Crystals that contain hafnium: maximum zone-centre phonon frequencies without LO shift

We calculated the maximum zone-centre phonon frequencies without LO shift of 20 crystals that contain hafnium with PET-OMAD-S in UPET, and the results are listed below. Unlike the other columns, the mean atomic mass needs no calculation: it comes straight from the formula.

```
crystal      structure  max. phonon at Γ, no LO shift (cm⁻¹)  mean atomic mass (u)
HfSiGe4N8          R3m                                955.17                  43.5
HfSiSnC           Pmm2                                798.34                  84.3
HfWO4               Pc                                698.24                  71.1
Hf3CN2          P6_322                                690.67                  95.9
HfVCN              R3m                                684.49                  63.9
Hf2TiMoN4         P4mm                                629.49                  69.6
Hf8Mo4CN3        P-3m1                                607.44                 116.6
Zr2HfNbN4         Cmmm                                563.99                  63.7
HfTaSi            Ima2                                376.48                 129.2
HfTaSi2           Pmmn                                374.72                 103.9
ZrHfSi4           F222                                354.37                  63.7
Hf7TaSi8          Pmmm                                348.10                 103.4
Hf4ZnSi           I422                                309.06                 134.6
Hf3Ge2        P6_3/mmc                                243.87                 136.1
HfPtGe2         Pmn2_1                                234.62                 129.7
HfGe       zinc blende                                210.27                 125.6
ZrHf2Nb           Pmm2                                160.20                 135.3
SrHf5             P2/m                                157.31                 163.3
Hf5Nb             Pmm2                                145.33                 164.2
HfCu         CsCl type                                144.04                 121.0
```

- A higher mean atomic mass mostly goes with a lower maximum zone-centre phonon frequency without LO shift in this table, although the trend is not strict.
- Not all crystals follow this pattern. The mean atomic mass is higher for Hf3Ge2 (136.1 u) than for HfCu (121.0 u), whereas the maximum zone-centre phonon frequency without LO shift of Hf3Ge2 (243.87 cm⁻¹) is higher than that of HfCu (144.04 cm⁻¹).
- Hf3CN2 and ZrHfSi4 also go against the trend: Hf3CN2 has the higher mean atomic mass (95.9 u against 63.7 u), yet its maximum zone-centre phonon frequency without LO shift of 690.67 cm⁻¹ is higher than the 354.37 cm⁻¹ of ZrHfSi4.
- Taking the 6 crystals that contain nitrogen on their own, their maximum zone-centre phonon frequency without LO shift averages 688.54 cm⁻¹. For the remaining crystals the mean is 325.35 cm⁻¹.
- Compare HfVCN with ZrHfSi4: the mean atomic mass is almost equal, 63.9 u against 63.7 u, while the maximum zone-centre phonon frequency without LO shift is 684.49 cm⁻¹ against 354.37 cm⁻¹.
- The maximum zone-centre phonon frequency without LO shift ranges from 144.04 cm⁻¹ for HfCu up to 955.17 cm⁻¹ for HfSiGe4N8.

Not all of these crystals are known to be makeable. Calculations like these cannot show that, and some of the crystals exist only on paper.